**Data set on crystals of space group C2/m, with volume per atom and density**

For 7 crystals of space group C2/m, volume per atom and density were calculated with CHGNet 0.3.0 in the chgnet package and are given in the table. The mean atomic mass needed no calculation beyond the formula.

| crystal | mean atomic mass (u) | volume per atom (Å³) | density (g/cm³) |
|---|---|---|---|
| Ag | 108 | 17.985 | 10.0 |
| Hf3VO8 | 60 | 12.091 | 8.2 |
| Cu3AuSn4 | 108 | 20.426 | 8.8 |
| Na2IrO3 | 48 | 11.634 | 6.8 |
| V6O13 | 27 | 12.129 | 3.7 |
| Sc4AlInN6 | 34 | 11.181 | 5.0 |
| NaMnO2 | 27 | 11.287 | 4.0 |

In most pairs of crystals, the one with the higher mean atomic mass also had the higher density. The relation used was density = 1.6605 × (mean atomic mass in u) / (volume per atom in Å³), which gives g/cm³.

The highest density was found for Ag, at 10.0 g/cm³. The lowest density was that of V6O13, at 3.7 g/cm³. Of the crystals listed, 4 contain oxygen. Their mean density was 5.7 g/cm³, that of the others 7.9 g/cm³.